## Table of mean nearest-neighbour distance, surface energy and minimum direct gap for films with (11-20) faces that contain oxygen

VASP was used to calculate the mean nearest-neighbour distance, surface energy and minimum direct gap of 8 films with (11-20) faces that contain oxygen with PBEsol, and the results were entered in the table.

```
crystal          crystal structure    film  mean nearest-neighbour distance (Å)  surface energy (J/m²)  minimum direct gap (eV)
Cs2O(11-20)                   R-3m   8.3 Å                                2.627                    0.2                    0.926
MgCd2O3(11-20)                P3m1   6.9 Å                                2.023                    0.9                    1.162
LiInO2(11-20)                 R-3m   9.5 Å                                2.049                    1.4                    1.630
SrCeO3(11-20)                 P3m1   3.8 Å                                2.146                    0.8                    1.996
AlGaO3(11-20)                  R-3   4.9 Å                                1.835                    1.7                    2.124
MgO(11-20)                wurtzite  13.2 Å                                1.948                    1.5                    3.147
Y2ScAlO6(11-20)              P-6m2   7.0 Å                                1.963                    1.1                    3.217
MgBeO2(11-20)                 P3m1  10.5 Å                                1.680                    0.6                    3.525
```

No crystal in the table exceeded MgBeO2(11-20) in minimum direct gap, which came to 3.525 eV, and none fell below Cs2O(11-20), at 0.926 eV. A larger minimum direct gap mostly went together with a smaller mean nearest-neighbour distance. Compared with MgCd2O3(11-20), SrCeO3(11-20) had a larger minimum direct gap, 1.996 eV against 1.162 eV, but a larger mean nearest-neighbour distance, 2.146 Å against 2.023 Å, contrary to the tendency. Y2ScAlO6(11-20) and AlGaO3(11-20) likewise did not follow the tendency: with 3.217 eV against 2.124 eV, Y2ScAlO6(11-20) had the larger minimum direct gap, while its mean nearest-neighbour distance was larger, at 1.963 Å against 1.835 Å for AlGaO3(11-20).